# Minimum direct gap, electron affinity and surface energy in a set of films that contain zinc

I used VASP 6.6.1 with r2SCAN to calculate the minimum direct gap, electron affinity and surface energy of 16 films that contain zinc, and the table lists the results.

```
crystal            crystal structure    film  minimum direct gap (eV)  electron affinity (eV)  surface energy (J/m²)
ZnHgS2(10-10)                 P6_3mc  10.2 Å                     1.05                     4.6                    0.3
ZnCdO2(010)                       Cm   6.8 Å                     1.23                     4.8                    1.0
ZnIn2Se4(101)                  I-42m  15.3 Å                     1.32                     4.7                    0.5
ZnO(110)                    P4_2/mnm  13.7 Å                     1.42                     4.6                    1.2
ZnCdHgTe3(100)                  Imm2   6.7 Å                     1.46                     3.8                    0.3
ZnHgSeS(11-20)                   R3m   8.1 Å                     1.55                     4.4                    0.2
MgZnCd3Te5(11-20)                R3m   9.0 Å                     2.11                     3.5                    0.3
ZnPbS2(11-20)                    R3m   7.8 Å                     2.26                     3.3                    0.3
ZnCd2Te3(100)                   Imm2   4.5 Å                     2.49                     3.1                    0.2
Zn4TeSe2S(100)                 I-42m   5.7 Å                     2.53                     3.6                    0.4
MgZnTe2(11-20)                   R3m   8.8 Å                     2.61                     3.2                    0.3
Zn3Se2S(100)                  Cmc2_1   5.9 Å                     2.98                     3.4                    0.4
MgZn2Te3(100)                   Imm2   4.4 Å                     3.06                     2.8                    0.3
Ta2ZnO6(001)                P4_2/mnm  13.7 Å                     3.07                     4.6                    2.2
Mg5ZnO6(010)                    Cmmm  19.0 Å                     4.19                     1.4                    1.1
ZnF2(001)                     rutile   7.8 Å                     4.28                     3.5                    0.9
```

Crystals with a larger minimum direct gap mostly have a smaller electron affinity. Compared with ZnPbS2(11-20), Ta2ZnO6(001) has a larger minimum direct gap, 3.07 eV against 2.26 eV. Its electron affinity, however, is larger: 4.6 eV for Ta2ZnO6(001) and 3.3 eV for ZnPbS2(11-20). Crystals that contain mercury, of which there are 3, average 1.35 eV in minimum direct gap, while the others average 2.58 eV.